Computed density and volume per atom for a set of crystals of four elements

Here we compare 8 crystals of four elements in terms of their density and volume per atom. The values were computed with WC, using SIESTA.

| crystal | structure | density (g/cm³) | volume per atom (Å³) |
|---|---|---|---|
| Pb8TeSeS6 | R-3m | 7.79 | 27.391 |
| TiAlNiCu | P4mm | 6.34 | 12.899 |
| GaIn2BiO6 | R3 | 7.81 | 12.843 |
| Zn4CdCuO6 | R3 | 6.04 | 12.231 |
| Li4Zn4PN3 | P-43m | 4.54 | 11.044 |
| AlGaAg2O4 | P2/m | 6.72 | 11.632 |
| Ta2NbPC2 | Pm | 10.28 | 13.725 |
| HfTaNbN3 | P3m1 | 12.57 | 10.884 |

The density is highest for HfTaNbN3 (12.57 g/cm³) and lowest for Li4Zn4PN3 (4.54 g/cm³). No clear connection between the density and the volume per atom emerges from these data.

In g/cm³, the density is 1.6605 times the mean atomic mass in u divided by the volume per atom in Å³. It is instructive to look at Pb8TeSeS6 and GaIn2BiO6. Their density hardly differs (7.79 g/cm³, 7.81 g/cm³), but the volume per atom of Pb8TeSeS6 is 27.391 Å³ and that of GaIn2BiO6 is 12.843 Å³.